Calculations with MACE-MPA-0, run in MACE, provide the mean nearest-neighbour distance and surface energy of the 12 films that contain magnesium below.

| crystal | crystal structure | film | mean nearest-neighbour distance (Å) | surface energy (J/m²) |
|---|---|---|---|---|
| Mg2SO(110) | P4/mmm | 14.6 Å | 2.197 | -0.2 |
| MgScSe2I(100) | I-4m2 | 4.3 Å | 2.573 | 0.2 |
| MgCuS2(100) | C2/m | 6.7 Å | 2.390 | 0.2 |
| MgZnCd2S4(11-20) | P3m1 | 10.0 Å | 2.427 | 0.3 |
| MgHg2(100) | I4/mmm | 7.8 Å | 3.007 | 0.4 |
| Mg2ZnHgO4(010) | Amm2 | 15.9 Å | 2.000 | 0.7 |
| MgZn3Cd2O6(10-10) | P31m | 15.3 Å | 2.006 | 0.7 |
| MgNi4S6(0001) | R-3 | 16.0 Å | 2.275 | 0.9 |
| MgZnCdO3(010) | Cm | 10.0 Å | 1.991 | 0.9 |
| Mg2ZnCdO4(010) | Cm | 5.1 Å | 1.964 | 1.0 |
| Mg4Zn3O7(001) | C2/m | 13.4 Å | 2.072 | 1.1 |
| MgZn2CdO4(010) | Amm2 | 7.8 Å | 1.945 | 2.0 |

The surface energy ranges from -0.2 J/m² for Mg2SO(110) to 2.0 J/m² for MgZn2CdO4(010). As a rule, the surface energy is lower where the mean nearest-neighbour distance is larger, with some exceptions. Against the trend, the surface energy of MgHg2(100) is higher than that of Mg2SO(110), 0.4 J/m² against -0.2 J/m², although its mean nearest-neighbour distance is larger, 3.007 Å against 2.197 Å. Mg2ZnCdO4(010) and MgZn2CdO4(010) have nearly the same mean nearest-neighbour distance (1.964 Å and 1.945 Å) but clearly different surface energies (1.0 J/m² and 2.0 J/m²). A mean surface energy of 1.0 J/m² holds for the 7 crystals that contain zinc, against 0.3 J/m² for the rest.